# Calculated mean nearest-neighbour distance, minimum optical phonon frequency, maximum zone-centre phonon frequency without LO shift and density of states near the Fermi level of crystals of two elements

Using CP2K 2026.2, we computed the mean nearest-neighbour distance, minimum optical phonon frequency, maximum zone-centre phonon frequency without LO shift and density of states near the Fermi level of 16 crystals of two elements at the optB88-vdW level. The results are listed in the table.

```json
[
  {"crystal": "YH2", "structure": "fluorite", "mean nearest-neighbour distance (Å)": 2.24, "min. optical phonon at Γ (cm⁻¹)": 906.09, "max. phonon at Γ, no LO shift (cm⁻¹)": 1131, "DOS within 0.2 eV of the Fermi level (states/eV per atom)": 0.226},
  {"crystal": "LaH2", "structure": "fluorite", "mean nearest-neighbour distance (Å)": 2.45, "min. optical phonon at Γ (cm⁻¹)": 790.83, "max. phonon at Γ, no LO shift (cm⁻¹)": 966, "DOS within 0.2 eV of the Fermi level (states/eV per atom)": 0.296},
  {"crystal": "TiB2", "structure": "P6/mmm", "mean nearest-neighbour distance (Å)": 1.96, "min. optical phonon at Γ (cm⁻¹)": 497.73, "max. phonon at Γ, no LO shift (cm⁻¹)": 863, "DOS within 0.2 eV of the Fermi level (states/eV per atom)": 0.145},
  {"crystal": "RuB2", "structure": "Pmmn", "mean nearest-neighbour distance (Å)": 1.93, "min. optical phonon at Γ (cm⁻¹)": 124.83, "max. phonon at Γ, no LO shift (cm⁻¹)": 797, "DOS within 0.2 eV of the Fermi level (states/eV per atom)": 0.225},
  {"crystal": "HfB2", "structure": "P6/mmm", "mean nearest-neighbour distance (Å)": 2.05, "min. optical phonon at Γ (cm⁻¹)": 431.04, "max. phonon at Γ, no LO shift (cm⁻¹)": 785, "DOS within 0.2 eV of the Fermi level (states/eV per atom)": 0.101},
  {"crystal": "MoN", "structure": "WC type", "mean nearest-neighbour distance (Å)": 2.20, "min. optical phonon at Γ (cm⁻¹)": 465.52, "max. phonon at Γ, no LO shift (cm⁻¹)": 473, "DOS within 0.2 eV of the Fermi level (states/eV per atom)": 0.577},
  {"crystal": "MoSi2", "structure": "I4/mmm", "mean nearest-neighbour distance (Å)": 2.61, "min. optical phonon at Γ (cm⁻¹)": 250.64, "max. phonon at Γ, no LO shift (cm⁻¹)": 414, "DOS within 0.2 eV of the Fermi level (states/eV per atom)": 0.081},
  {"crystal": "TaS2", "structure": "P6_3/mmc", "mean nearest-neighbour distance (Å)": 2.48, "min. optical phonon at Γ (cm⁻¹)": 23.57, "max. phonon at Γ, no LO shift (cm⁻¹)": 400, "DOS within 0.2 eV of the Fermi level (states/eV per atom)": 0.770},
  {"crystal": "HfS", "structure": "WC type", "mean nearest-neighbour distance (Å)": 2.61, "min. optical phonon at Γ (cm⁻¹)": 297.13, "max. phonon at Γ, no LO shift (cm⁻¹)": 306, "DOS within 0.2 eV of the Fermi level (states/eV per atom)": 0.067},
  {"crystal": "NbAs", "structure": "WC type", "mean nearest-neighbour distance (Å)": 2.65, "min. optical phonon at Γ (cm⁻¹)": 239.99, "max. phonon at Γ, no LO shift (cm⁻¹)": 251, "DOS within 0.2 eV of the Fermi level (states/eV per atom)": 0.236},
  {"crystal": "WMo2", "structure": "CdI2 type", "mean nearest-neighbour distance (Å)": 2.75, "min. optical phonon at Γ (cm⁻¹)": 170.80, "max. phonon at Γ, no LO shift (cm⁻¹)": 231, "DOS within 0.2 eV of the Fermi level (states/eV per atom)": 0.591},
  {"crystal": "Hf2Rh", "structure": "I4/mcm", "mean nearest-neighbour distance (Å)": 2.78, "min. optical phonon at Γ (cm⁻¹)": 81.79, "max. phonon at Γ, no LO shift (cm⁻¹)": 218, "DOS within 0.2 eV of the Fermi level (states/eV per atom)": 1.250},
  {"crystal": "NbRu3", "structure": "Cu3Au type", "mean nearest-neighbour distance (Å)": 2.77, "min. optical phonon at Γ (cm⁻¹)": 129.74, "max. phonon at Γ, no LO shift (cm⁻¹)": 195, "DOS within 0.2 eV of the Fermi level (states/eV per atom)": 1.151},
  {"crystal": "AlIn", "structure": "R-3m", "mean nearest-neighbour distance (Å)": 3.20, "min. optical phonon at Γ (cm⁻¹)": 38.09, "max. phonon at Γ, no LO shift (cm⁻¹)": 177, "DOS within 0.2 eV of the Fermi level (states/eV per atom)": 0.458},
  {"crystal": "Hf2Au", "structure": "I4/mmm", "mean nearest-neighbour distance (Å)": 2.97, "min. optical phonon at Γ (cm⁻¹)": 76.69, "max. phonon at Γ, no LO shift (cm⁻¹)": 160, "DOS within 0.2 eV of the Fermi level (states/eV per atom)": 0.369},
  {"crystal": "TaAu2", "structure": "I4/mmm", "mean nearest-neighbour distance (Å)": 2.85, "min. optical phonon at Γ (cm⁻¹)": 109.33, "max. phonon at Γ, no LO shift (cm⁻¹)": 145, "DOS within 0.2 eV of the Fermi level (states/eV per atom)": 0.728}
]
```

For the majority of entries, a crystal whose minimum optical phonon frequency is higher than that of another also has a higher maximum zone-centre phonon frequency without LO shift. This trend is not without exceptions. HfS has a higher minimum optical phonon frequency than RuB2 (297.13 cm⁻¹ against 124.83 cm⁻¹), yet its maximum zone-centre phonon frequency without LO shift is lower (306 cm⁻¹ against 797 cm⁻¹). Another deviation is found when NbRu3 is compared with TaS2. The higher minimum optical phonon frequency belongs to NbRu3 (129.74 cm⁻¹, compared with 23.57 cm⁻¹ for TaS2), but the maximum zone-centre phonon frequency without LO shift of NbRu3, 195 cm⁻¹, is lower than that of TaS2, 400 cm⁻¹. With a minimum optical phonon frequency of 906.09 cm⁻¹, YH2 stands at the upper end of the range, while TaS2, at 23.57 cm⁻¹, marks the lower end.